# Calculated volume per atom, estimated Vickers hardness, elastic constant C13 and Poisson's ratio of crystals that contain phosphorus

Below, 16 crystals that contain phosphorus are listed together with their volume per atom, estimated Vickers hardness, elastic constant C13 and Poisson's ratio. All values were obtained from calculations with PET-OMat-S in UPET.

```
crystal    structure  volume per atom (Å³)  estimated Vickers hardness (GPa)  C13 (GPa)  Poisson's ratio
Al2InSbP2      I-4m2                 25.56                                 5       45.8            0.270
In7As3P4         R3m                 27.79                                 4       27.5            0.270
B4SbAsP2         R3m                 13.91                                17       42.5            0.165
AlGa2AsP2      I-4m2                 21.79                                 7       51.3            0.243
Al2BAs2P        P3m1                 19.50                                 8       44.9            0.248
Al2In3P5         R3m                 24.07                                 5       35.7            0.274
AlGa3InP5        R3m                 21.93                                 7       35.7            0.250
Al4PN3           R3m                 12.62                                12       82.2            0.264
Al3BSbP3        P3m1                 20.28                                 5       49.7            0.300
Ga2InAs2P      I-4m2                 24.60                                 5       44.5            0.262
Ga4SbAs2P      P-42m                 24.55                                 6       40.5            0.232
B3PN2          I-4m2                  7.68                                31      155.1            0.181
AlGeP           P3m1                 21.85                                 7       32.5            0.236
Ga7As5P2         R3m                 22.95                                 6       29.0            0.237
InP         wurtzite                 26.45                                 5       27.7            0.269
Al3P2N         I-4m2                 16.77                                 9       76.8            0.261
```

Among the crystals listed, Al3BSbP3 has the highest Poisson's ratio, at 0.300, and B4SbAsP2 the lowest, at 0.165. As a rule, crystals whose Poisson's ratio is higher have a lower estimated Vickers hardness. The tendency is not followed by Al4PN3 and Ga4SbAs2P. Although the Poisson's ratio of Al4PN3 is higher (0.264 against 0.232), its estimated Vickers hardness is higher than that of Ga4SbAs2P (12 GPa against 6 GPa).